**Calculated density and minimum direct gap of crystals that contain oxygen**

Calculated density and minimum direct gap are given for 13 crystals that contain oxygen, using PW91 as implemented in SIESTA. No calculation enters the mean atomic mass, which is fixed by the formula.

```
crystal,structure,density (g/cm³),mean atomic mass (u),minimum direct gap (eV)
NaNbO3,Amm2,4.27,33,2.8
Ti3GeO8,Pmmm,4.53,29,1.2
LiGaO2,R-3m,4.84,27,3.8
MgSn2O5,Cmcm,5.11,43,1.5
La4Se3S2O2,Amm2,5.20,81,1.0
SrZrAl2O6,P4/mmm,5.30,33,2.3
Sr2NbBiO6,Pmm2,5.42,57,2.0
AlInO3,R3c,5.97,38,2.2
Sr2ZrHfO6,P4/mmm,6.23,54,3.7
Ba2LaSbO6,C2/m,6.26,63,3.2
ZrAl2PbO6,P4/mmm,7.10,45,2.6
Ta2O5,Cmmm,7.47,63,2.7
HfPbO3,cubic perovskite,10.04,87,2.5
```

We find the smallest minimum direct gap for La4Se3S2O2, 1.0 eV, and the largest for LiGaO2, 3.8 eV. The tabulated values show no consistent link between minimum direct gap and density.